For 8 crystals that contain caesium, the mean nearest-neighbour distance, band gap and density were calculated with PBEsol using VASP. The results are collected in the following table. The mean atomic mass is derived from the formula alone and does not come from the calculations.

| crystal | structure | mean nearest-neighbour distance (Å) | band gap (eV) | mean atomic mass (u) | density (g/cm³) |
|---|---|---|---|---|---|
| CsKCa2Sb2 | Pmmm | 3.31 | 0.00 | 83 | 3.1 |
| CsRbPdC2 | P3m1 | 2.19 | 1.62 | 70 | 4.3 |
| Cs2Te | Fdd2 | 3.70 | 1.87 | 131 | 4.1 |
| CsAg2IBrCl | Amm2 | 2.79 | 2.15 | 98 | 4.8 |
| CsBrF | I4/mmm | 2.57 | 2.58 | 77 | 4.3 |
| Cs3CdCl5 | I4/mcm | 2.90 | 3.55 | 76 | 3.7 |
| Cs3I2Br | C2/m | 3.77 | 3.82 | 122 | 4.7 |
| CsLuHf2O6 | Pmm2 | 2.09 | 3.97 | 76 | 8.6 |

Crystals with a higher mean atomic mass tend to have a larger mean nearest-neighbour distance as well. Comparing CsBrF with Cs3CdCl5 gives a counterexample. The mean atomic mass is higher for CsBrF (77 u against 76 u), while the mean nearest-neighbour distance is smaller (2.57 Å against 2.90 Å). Of the crystals in the table, Cs3I2Br has the largest mean nearest-neighbour distance (3.77 Å) and CsLuHf2O6 the smallest (2.09 Å).